### Minimum direct gap and electron affinity of films with (010) faces

The following table reports the minimum direct gap and electron affinity of 8 films with (010) faces. All values were computed at the revPBE+D3(BJ) level with VASP. The crystal structures had previously been relaxed with PBEsol.

| crystal | crystal structure | film | minimum direct gap (eV) | electron affinity (eV) |
|---|---|---|---|---|
| ZnCd3Te4(010) | Cm | 11.3 Å | 1.719 | 3.487 |
| Al5As3P2(010) | Cm | 7.9 Å | 1.466 | 4.209 |
| Sr2BrCl3(010) | – | 13 Å, Br at the surface | 4.902 | 2.290 |
| In3Sb2P(010) | Imm2 | 20.1 Å | 0.301 | 4.141 |
| CaCdS2O8(010) | Amm2 | 10.4 Å | 3.881 | 3.615 |
| SrCl2(010) | – | 13 Å, Cl at the surface | 5.370 | 2.104 |
| Sr2Cl3F(010) | – | 13 Å, F at the surface | 5.095 | 1.250 |
| Sr2ICl3(010) | – | 13 Å, I at the surface | 4.153 | 2.442 |

Crystals with a larger electron affinity tend to have a smaller minimum direct gap. Not all crystals follow this pattern. The electron affinity is larger for Al5As3P2(010) (4.209 eV) than for In3Sb2P(010) (4.141 eV), whereas the minimum direct gap of Al5As3P2(010) (1.466 eV) is larger than that of In3Sb2P(010) (0.301 eV). The mean minimum direct gap is 4.880 eV for the 4 crystals that contain chlorine and 1.842 eV for the rest of the set.